Lattice parameter a, elastic constant C44, density and Poisson's ratio of crystals of the WC type

SevenNet 0.13.0 was used to calculate the lattice parameter a, elastic constant C44, density and Poisson's ratio of 11 crystals of the WC type with SevenNet-0, and the results were entered in the table.

| crystal | a (Å) | C44 (GPa) | density (g/cm³) | Poisson's ratio |
|---|---|---|---|---|
| MoP | 3.249 | 103 | 7.218 | 0.3645 |
| NbC | 3.114 | 86 | 7.321 | 0.3021 |
| NbN | 2.969 | 144 | 8.006 | 0.2924 |
| MoC | 2.932 | 150 | 8.520 | 0.3291 |
| MoN | 2.883 | 102 | 8.897 | 0.3587 |
| RhW | 2.825 | 51 | 15.572 | 0.4208 |
| CuAg | 2.820 | 23 | 9.342 | 0.3897 |
| FePd | 2.756 | 45 | 9.592 | 0.3366 |
| CoW | 2.723 | 74 | 15.088 | 0.4119 |
| CuRh | 2.680 | 53 | 10.325 | 0.3696 |
| CoRh | 2.653 | 51 | 10.657 | 0.3170 |

The highest elastic constant C44 was calculated for MoC, at 150 GPa, and the lowest elastic constant C44 for CuAg, at 23 GPa. The crystals with the higher elastic constant C44 generally also had the larger lattice parameter a. Compared with CuAg, CuRh had a higher elastic constant C44, 53 GPa against 23 GPa, but a smaller lattice parameter a, 2.680 Å against 2.820 Å, contrary to the tendency. Taken separately, the 3 crystals that contain molybdenum averaged 118 GPa in elastic constant C44, while the others averaged 66 GPa.